**The formation energies of crystals that contain phosphorus**

For 12 crystals that contain phosphorus, the formation energies were calculated with PBE+D3(BJ) in GPAW 26.7.0, and the results are collected in the following table. The mean atomic mass given in the table is not a result of the calculations but follows directly from the formula. Whether each of these crystals can actually be made is not established by such calculations. Some are known only as computed structures.

| crystal | structure | mean atomic mass (u) | formation energy (eV/atom) |
|---|---|---|---|
| Na2PH2Cl | Amm2 | 19 | -0.64 |
| PCl5 | P2_1/c | 35 | -0.68 |
| Zn2GeP2Cl2 | C2 | 48 | -0.31 |
| HgPCl | R3m | 89 | -0.14 |
| P2Te3 | P2_1/c | 89 | 0.18 |
| VPBr | P-6m2 | 54 | -0.30 |
| NbInP2Br2 | Pm | 72 | -0.40 |
| BiSbPI | P3m1 | 122 | -0.10 |
| VInP2Cl2 | Amm2 | 50 | -0.45 |
| VInP2I2 | Pm | 80 | -0.18 |
| As2PBr | P3m1 | 65 | -0.05 |
| As2P5Br3 | Cm | 54 | -0.09 |

As a rule, though not without exceptions, the crystals with the higher formation energies are also those with the higher mean atomic masses. Comparison of As2PBr with HgPCl shows a departure from this pattern. The formation energy of As2PBr is higher (-0.05 eV/atom compared with -0.14 eV/atom), whereas its mean atomic mass is lower (65 u compared with 89 u).